Each of the 9 films with (010) faces below is given with its surface energy and mean nearest-neighbour distance. These were calculated with PBEsol in VASP.

| crystal | crystal structure | film | surface energy (J/m²) | mean nearest-neighbour distance (Å) |
|---|---|---|---|---|
| Ti2SiGe(010) | Cmmm | 4.3 Å | 1.124 | 2.6098 |
| Cd4Te2SeS(010) | Cm | 8.8 Å | 0.257 | 2.5925 |
| Al7Co(010) | C2/m | 5.7 Å | 1.239 | 2.5667 |
| Al2Ga3Sb3As2(010) | Cm | 8.4 Å | 0.618 | 2.5057 |
| NiPdGe2(010) | P2_1/m | 5.2 Å | 1.419 | 2.3399 |
| CoNiSi2(010) | Pmn2_1 | 10.3 Å | 2.917 | 2.2585 |
| HfTi2CN2(010) | Imm2 | 8.7 Å | 1.610 | 2.0769 |
| HfTi3N2(010) | Amm2 | 10.4 Å | 2.418 | 2.0638 |
| Ge2N2O(010) | Cmc2_1 | 5.8 Å | 1.607 | 1.7581 |

The surface energy ranges from 0.257 J/m² for Cd4Te2SeS(010) to 2.917 J/m² for CoNiSi2(010). The surface energy and the mean nearest-neighbour distance tend to run opposite. A higher surface energy usually comes with a smaller mean nearest-neighbour distance. An exception is CoNiSi2(010). It has a higher surface energy than Ge2N2O(010) (2.917 J/m² and 1.607 J/m²), yet a larger mean nearest-neighbour distance (2.2585 Å and 1.7581 Å).